Logged here are 10 crystals of space group P3m1 with their minimum direct gaps, computed at the HSE06@PBE level using GPAW 26.7.0. These runs used structures relaxed previously with PBE. The mean atomic mass given in the table is simply taken from the formula of each crystal.

| crystal | minimum direct gap (eV) | mean atomic mass (u) |
|---|---|---|
| Ge2SnTeSe2 | 0.62 | 91.6 |
| Sr3SiSe | 1.26 | 74.0 |
| Cd3HgS4 | 1.40 | 83.3 |
| Mg3HgSeS3 | 1.62 | 56.1 |
| MgZn2Te3 | 1.97 | 89.6 |
| Mg5PbTe5Se | 2.34 | 87.1 |
| Al4As3P | 2.45 | 45.5 |
| Cs3BiSbCl9 | 3.64 | 74.9 |
| Al5BN6 | 5.31 | 19.1 |
| Mg4SiGeO8 | 5.61 | 23.3 |

By and large, the mean atomic mass falls as the minimum direct gap rises. Crystals whose minimum direct gap is larger tend to have a mean atomic mass that is lower. Compare MgZn2Te3 and Sr3SiSe. Although MgZn2Te3 has the larger minimum direct gap (1.97 eV, with 1.26 eV for Sr3SiSe), its mean atomic mass is higher, at 89.6 u against 74.0 u. For minimum direct gap, the extremes are Mg4SiGeO8 at 5.61 eV and Ge2SnTeSe2 at 0.62 eV, the former being the largest and the latter the smallest in the set. Mean minimum direct gap: 1.46 eV for the 4 crystals that contain selenium, 3.40 eV for all the others.